Crystals that contain rhodium: elastic constant C33, density of states near the Fermi level and Young's modulus

To get a feel for how such data can be read, we start from a table of 11 crystals that contain rhodium. Their elastic constant C33, density of states near the Fermi level and Young's modulus were calculated with HSE06 in the unnamed plane-wave code.

```
crystal      structure  C33 (GPa)  DOS within 0.2 eV of the Fermi level (states/eV per atom)  Young's modulus (GPa)
Rh2WMo          P4/mmm        545                                                        0.4                  443.6
Al3Rh2Ru        P4/mmm        411                                                        0.2                  322.3
TiAl5Rh         P4/mmm        239                                                        0.3                  183.2
NbRhIr2         P4/mmm        547                                                        0.3                  534.0
GaRh5P          P4/mmm        348                                                        0.4                  257.9
Al4Co2RhRu      I4/mmm        402                                                        0.2                  348.3
NbCo2Rh         P4/mmm        420                                                        0.4                  401.1
NbAl5Rh4        P4/mmm        290                                                        0.2                  278.1
In2Rh           P4/mmm        225                                                        0.4                  126.2
NbNi2Rh         P4/mmm        364                                                        0.2                  312.5
Zr3Al3Cu2Rh      P-62m        184                                                        0.5                  175.7
```

There is a clear trend between the Young's modulus and the elastic constant C33. On the whole, the crystals with a higher Young's modulus also show a higher elastic constant C33. An exception can be found in Al4Co2RhRu and Al3Rh2Ru. With 348.3 GPa, Al4Co2RhRu has a higher Young's modulus than Al3Rh2Ru with 322.3 GPa, yet its elastic constant C33 (402 GPa) is lower than the elastic constant C33 of Al3Rh2Ru (411 GPa).